## Calculated net spin moments per atom for crystals of space group P6_3/mmc

The following table covers 9 crystals of space group P6_3/mmc. It shows their calculated net spin moments per atom, obtained with WC in FLEUR MaX-R8.1. A different method, r2SCAN, was used to relax the structures first. One column needs no calculation at all. The mean atomic mass comes straight from the chemical formula.

| crystal | mean atomic mass (u) | net moment per atom (μB) |
|---|---|---|
| SrMnO3 | 38.1 | 0.599 |
| BaMnO3 | 48.1 | 0.600 |
| BaCoO3 | 48.9 | 0.200 |
| RbNiCl3 | 50.1 | 0.400 |
| RbCuCl3 | 51.1 | 0.000 |
| Fe3Ge | 60.0 | 1.611 |
| VCu3 | 60.4 | 0.439 |
| Nb2FeCo3 | 69.7 | 0.503 |
| Nb2Co3Ru | 77.3 | 0.247 |

We find no clear trend connecting mean atomic mass and net spin moment per atom for these crystals.